### Crystals of space group P4mm compared by densities of states near the Fermi level

For 9 crystals of space group P4mm, the densities of states near the Fermi level were calculated with PBE in GPAW, and the results are collected below. The crystal structures had been relaxed beforehand with a different method, rev-vdW-DF2. The mean atomic mass listed here follows from the formula and is not an outcome of the calculations.

| crystal | DOS within 0.2 eV of the Fermi level (states/eV per atom) | mean atomic mass (u) |
|---|---|---|
| Co2SeS | 1.18 | 57 |
| Cr2TeSe | 0.80 | 78 |
| W4PI | 0.68 | 149 |
| Ni4Te3Se | 0.97 | 87 |
| CuSn3O4 | 0.21 | 60 |
| Fe2SeS | 0.63 | 56 |
| W4PBr | 0.66 | 141 |
| CdSnTe2 | 0.41 | 122 |
| Fe2PCl | 0.63 | 45 |

For these crystals, there is no evident connection between the density of states near the Fermi level and the mean atomic mass. The mean density of states near the Fermi level is 0.90 states/eV per atom for the 4 crystals that contain selenium and 0.52 states/eV per atom for those that do not.